Here we look at 18 point defects in crystals that contain silicon. The table shows their maximum gap near the Fermi level and maximum shift of a host atom. We calculated these values with GFN1-xTB, using tblite 0.8.0.

| crystal | crystal structure | defect | max. gap near the Fermi level (eV) | max. shift of a host atom (Å) |
|---|---|---|---|---|
| Si2GeN4 | Pm | Si-on-Ge antisite (site 2 of 2), cell of 28 atoms | 3.79 | 0.115 |
| Si7SnC8 | Pm | Si vacancy (site 1 of 7), cell of 31 atoms | 1.59 | 0.299 |
| SiGe2 | P3m1 | Ge-on-Si antisite (site 1 of 2), cell of 24 atoms | 0.28 | 0.035 |
| Si2Ge | C2/m | H interstitial, cell of 37 atoms | 0.25 | 0.423 |
| Si2GeSnC4 | Pm | C vacancy (next to 1 Ge, 1 Si and 2 Sn), cell of 31 atoms | 0.52 | 0.265 |
| Si | I4_1/amd | H interstitial, +1% biaxial strain in the (001) plane, cell of 33 atoms | 0.38 | 0.445 |
| Si4SnC5 | Cm | Sn interstitial, cell of 31 atoms | 0.40 | 1.340 |
| SiC | P3m1 | C vacancy (site 2 of 3), cell of 23 atoms | 0.23 | 0.156 |
| Si5GeN8 | Pm | O interstitial, cell of 29 atoms | 3.95 | 0.164 |
| Si5SnC6 | P3m1 | Sn-on-Si antisite (site 4 of 5), cell of 48 atoms | 1.70 | 0.181 |
| Si4PbC5 | R3m | Pb interstitial, cell of 31 atoms | 1.03 | 1.525 |
| Si3Ge2 | R3m | Li interstitial, cell of 41 atoms | 0.36 | 0.097 |
| SiGe4 | C2/m | Si-on-Ge antisite (site 3 of 4), cell of 30 atoms | 0.29 | 0.035 |
| TiSi4C5 | R3m | C interstitial, cell of 41 atoms | 0.25 | 0.395 |
| Si3PbC4 | Pmm2 | C vacancy (next to 2 Si), cell of 31 atoms | 0.89 | 0.310 |
| Si7Ge3 | Cm | Ge-on-Si antisite (site 7 of 7), cell of 30 atoms | 0.41 | 0.051 |
| SiGe | zinc blende | Si-on-Ge antisite, cell of 32 atoms | 0.32 | 0.047 |
| Si3Ge | P3m1 | Li interstitial, cell of 37 atoms | 0.29 | 0.064 |

Let us start with the maximum gap near the Fermi level. The O interstitial in Si5GeN8 has the largest maximum gap near the Fermi level in the table, at 3.95 eV. The C vacancy in SiC has the smallest, at 0.23 eV. Does the maximum gap near the Fermi level depend on the maximum shift of a host atom here? The table gives no clear sign of it.